Calculations with LDA in VASP yielded the elastic constant C11, formation energy and transverse speed of sound of 13 crystals of space group I-4m2, which are listed below.

| crystal | C11 (GPa) | formation energy (eV/atom) | transverse speed of sound (km/s) |
|---|---|---|---|
| TaNbB2O8 | 607.3 | −3.101 | 4.979 |
| ScTaSi2O8 | 454.3 | −3.377 | 4.544 |
| Al3AsP2 | 153.9 | −0.554 | 3.944 |
| TiWO4 | 716.8 | −2.805 | 3.890 |
| Al3As2P | 146.1 | −0.506 | 3.580 |
| Ga3As2P | 153.8 | −0.342 | 3.095 |
| Hf2SiSnO8 | 359.6 | −3.157 | 3.079 |
| In3AsP2 | 116.7 | −0.209 | 2.477 |
| In3As2P | 109.1 | −0.203 | 2.323 |
| Si2Pb3C | 95.0 | 0.903 | 1.862 |
| Mg2CdHg2S5 | 95.6 | −0.835 | 1.838 |
| Mg2CdHg2Se5 | 81.6 | −0.671 | 1.605 |
| Mg2CdHg2Te5 | 67.0 | −0.454 | 1.511 |

For most of the crystals, a higher transverse speed of sound goes together with a higher elastic constant C11. An exception is ScTaSi2O8: its transverse speed of sound (4.544 km/s) is higher than that of TiWO4 (3.890 km/s), yet its elastic constant C11 (454.3 GPa) is lower than that of TiWO4 (716.8 GPa). Al3As2P and Hf2SiSnO8 likewise do not follow the tendency. With 3.580 km/s, the transverse speed of sound of Al3As2P is higher than the 3.079 km/s of Hf2SiSnO8, but its elastic constant C11 (146.1 GPa) is lower than that of Hf2SiSnO8 (359.6 GPa). Of all entries, TaNbB2O8 shows the highest transverse speed of sound, 4.979 km/s, and Mg2CdHg2Te5 the lowest, 1.511 km/s.